Density and volume per atom in a set of crystals of space group P4/mmm

Calculations with PBE, performed in SIESTA 5.4.2, provide the density and volume per atom of the 8 crystals of space group P4/mmm tabulated below. The mean atomic mass is obtained from the formula of each compound and is therefore not an outcome of the calculations.

| crystal | mean atomic mass (u) | density (g/cm³) | volume per atom (Å³) |
|---|---|---|---|
| La2PS | 85 | 5.284 | 26.779 |
| Rh2Pb2O5 | 78 | 9.167 | 14.092 |
| Ti2RuMo | 73 | 7.939 | 15.308 |
| BaNb2PbO6 | 63 | 7.511 | 13.847 |
| Ba2ZrTiO6 | 51 | 5.979 | 14.158 |
| BaSr2Ru3O9 | 51 | 6.597 | 12.749 |
| NaCdO2 | 42 | 5.438 | 12.779 |
| BaZrAl2O6 | 38 | 5.809 | 10.820 |

The mean atomic mass and the volume per atom show a broad tendency to go together. Crystals with a higher mean atomic mass mostly also have a larger volume per atom. A counterexample is provided by BaNb2PbO6 and Ba2ZrTiO6. The former has the higher mean atomic mass, 63 u as opposed to 51 u, but the smaller volume per atom, 13.847 Å³ as opposed to 14.158 Å³.

Of all crystals listed, La2PS shows the largest volume per atom (26.779 Å³). At the other end of the range stands BaZrAl2O6, with 10.820 Å³. Separating out the 4 crystals that contain barium gives a mean volume per atom of 12.893 Å³ for this subset and 17.239 Å³ for the others.